Results for sodium-doped crystals that contain carbon: substitution energy and density of states near the Fermi level

This table covers 6 sodium-doped crystals that contain carbon. Their substitution energy and density of states near the Fermi level come from r2SCAN calculations run in VASP 6.6.1.

| crystal | crystal structure | defect | substitution energy (eV) | DOS within 0.4 eV of the Fermi level (states/eV per atom) |
|---|---|---|---|---|
| HfTi3C3N | R3m | Na-doped, cell of 32 atoms | 5.0 | 0.2 |
| HfMoCN | P3m1 | Na-doped, cell of 36 atoms | 2.6 | 0.3 |
| Sc2C | CdI2 type | Na-doped, cell of 27 atoms | 2.3 | 0.7 |
| HfC | rock salt | Na-doped, cell of 32 atoms | 7.3 | 0.2 |
| HfTi2C3 | P-3m1 | Na-doped, cell of 24 atoms | 7.3 | 0.3 |
| ZrHfCN | P3m1 | Na-doped, cell of 36 atoms | 4.6 | 0.3 |

Where the density of states near the Fermi level is higher, the substitution energy is usually lower. Na-doped HfTi2C3 and Na-doped HfTi3C3N run against this tendency: Na-doped HfTi2C3 has the higher density of states near the Fermi level (0.3 states/eV per atom against 0.2 states/eV per atom), yet its substitution energy is higher, 7.3 eV against 5.0 eV. All defects are neutral, with energies given for atoms exchanged with the pure elements.